The table below lists the gap between filled and empty levels, distance to the site's neighbours and substitution energy of 11 barium-doped crystals that contain oxygen, calculated with PBE in VASP.

```
crystal	crystal structure	defect	gap between filled and empty levels (eV)	mean distance to neighbours (Å)	substitution energy (eV)
Sr2LaFeO6	R-3	Ba-doped, cell of 30 atoms	0.606	2.83	0.1
Sr2HfO4	Pbam	Ba-doped, cell of 28 atoms	3.370	2.70	0.8
SrCu2O2	I4_1/amd	Ba-doped, cell of 30 atoms	1.811	2.81	0.1
LaYAl2O6	R32	Ba-doped, cell of 40 atoms	0.000	2.56	4.8
CsLiSO4	P6_3	Ba-doped, cell of 28 atoms	0.198	3.05	1.1
ZrFe2PbO6	R3	Ba-doped, cell of 40 atoms	0.853	2.68	-3.5
LaYScAlO6	R3	Ba-doped, cell of 40 atoms	0.000	2.54	4.1
SrBe3O4	P-62c	Ba-doped, cell of 48 atoms	4.139	2.93	0.5
Y2TaNbO8	C2	Ba-doped, cell of 24 atoms	0.000	2.66	5.2
LaAgO2	R-3m	Ba-doped, cell of 28 atoms	0.000	2.67	3.8
La2O3	P-3m1	Ba-doped, cell of 30 atoms	0.000	2.75	4.2
```

Of all entries, Ba-doped Y2TaNbO8 has the highest substitution energy at 5.2 eV, while Ba-doped ZrFe2PbO6 has the lowest at -3.5 eV. Crystals with a larger gap between filled and empty levels mostly have a lower substitution energy, though not in every case. Against the tendency, Ba-doped SrBe3O4 shows a larger gap between filled and empty levels than Ba-doped ZrFe2PbO6 (4.139 eV vs. 0.853 eV), while its substitution energy is higher (0.5 eV vs. -3.5 eV). For the 3 entries that contain yttrium, the mean substitution energy comes to 4.7 eV. For the rest it is 0.9 eV. For these neutral defects, the energies assume exchange of atoms with the pure elements.